Net spin moment per atom outside the frozen 4f shells, volume per atom and formation energy of crystals of four elements

The table below lists the net spin moment per atom outside the frozen 4f shells, volume per atom and formation energy of 6 crystals of four elements. All values were calculated with PBE+U in VASP.

```
crystal      structure  net moment per atom, without frozen 4f (μB)  volume per atom (Å³)  formation energy (eV/atom)
La3NdCr4O12         Pm                                         0.00                 12.20                      −3.184
NdFe3Co4O12         P1                                         0.05                 10.60                      −1.655
CaHoV2O6            Pc                                         0.30                 11.40                      −3.131
KTbCo2F8          I422                                         0.50                 14.69                      −3.137
EuTmAu8B2       P6/mmm                                         0.64                 18.66                      −0.139
Eu2ErTaO6        Fm-3m                                         1.40                 14.65                      −3.543
```

The volume per atom ranged from 10.60 Å³ for NdFe3Co4O12 to 18.66 Å³ for EuTmAu8B2. Crystals with a larger net spin moment per atom outside the frozen 4f shells generally also had a larger volume per atom. An exception to this tendency was NdFe3Co4O12: its net spin moment per atom outside the frozen 4f shells was larger than that of La3NdCr4O12 (0.05 μB against 0.00 μB), yet its volume per atom was smaller (10.60 Å³ against 12.20 Å³).